For 13 crystals with the Heusler structure, we calculated the minimum optical phonon frequency and lattice parameter a with r2SCAN, using GPAW 26.7.0. The results are collected in the table that follows.

| crystal | min. optical phonon at Γ (cm⁻¹) | a (Å) |
|---|---|---|
| VAlFe2 | 252 | 5.6793 |
| FeCo2Ge | 216 | 5.7113 |
| TaAlFe2 | 221 | 5.8845 |
| LiRh2As | 163 | 5.9104 |
| LiZn2Ir | 161 | 5.9796 |
| TiFe2Sn | 240 | 6.0019 |
| LiGa2Ir | 145 | 6.0326 |
| MnAlAu2 | 80 | 6.3831 |
| LiCdAg2 | 87 | 6.5345 |
| LiInAg2 | 87 | 6.5728 |
| CdAg2Au | 94 | 6.6116 |
| RbKAu2 | 34 | 8.0375 |
| Cs2BrCl | 59 | 8.4773 |

No crystal here exceeds VAlFe2 in minimum optical phonon frequency, which reaches 252 cm⁻¹, and none falls below RbKAu2, at 34 cm⁻¹. Crystals with a larger lattice parameter a tend to have a lower minimum optical phonon frequency.

One exception is CdAg2Au. Its lattice parameter a of 6.6116 Å is larger than the 6.3831 Å of MnAlAu2, but its minimum optical phonon frequency, at 94 cm⁻¹, is higher than that of MnAlAu2, at 80 cm⁻¹. A further exception appears with TiFe2Sn and FeCo2Ge. The lattice parameter a of TiFe2Sn is larger, at 6.0019 Å compared with 5.7113 Å for FeCo2Ge, but its minimum optical phonon frequency, 240 cm⁻¹, is higher than that of FeCo2Ge, which is 216 cm⁻¹. Although TiFe2Sn and LiGa2Ir share almost the same lattice parameter a, 6.0019 Å and 6.0326 Å, the minimum optical phonon frequency of TiFe2Sn is 240 cm⁻¹ and that of LiGa2Ir is 145 cm⁻¹. If we separate the 4 crystals that contain iron from the rest, the mean minimum optical phonon frequency comes to 232 cm⁻¹ for that group and 101 cm⁻¹ for the others.